## Calculated formation energy and density of crystals that contain tellurium

Values of formation energy and density are given for 11 crystals that contain tellurium. All were obtained from HSE06 calculations performed with VASP.

| crystal | structure | formation energy (eV/atom) | density (g/cm³) |
|---|---|---|---|
| GaBiTeO6 | P312 | -1.4036 | 7.23 |
| Zn3TeS2 | Cmc2_1 | -0.7978 | 4.74 |
| Al2Ag2TeSe3 | C2 | -0.6966 | 5.03 |
| NaAlCd2Te4 | I-42m | -0.6903 | 4.68 |
| Ga4Te2Se3S | Cm | -0.6418 | 4.64 |
| Li2SnTe3 | Cm | -0.5941 | 4.41 |
| ZnCdTe2 | Pmc2_1 | -0.5877 | 5.61 |
| InCdBiTe | R3m | -0.3056 | 6.33 |
| CdCuAgSiTe4 | I-4 | -0.2917 | 5.70 |
| CdAg2SiTe4 | I-42m | -0.2796 | 5.68 |
| GeTe2 | P4_12_12 | 0.0053 | 5.16 |

The density ranges from 4.41 g/cm³ for Li2SnTe3 to 7.23 g/cm³ for GaBiTeO6. The formation energy does not vary in any consistent way with the density among these crystals.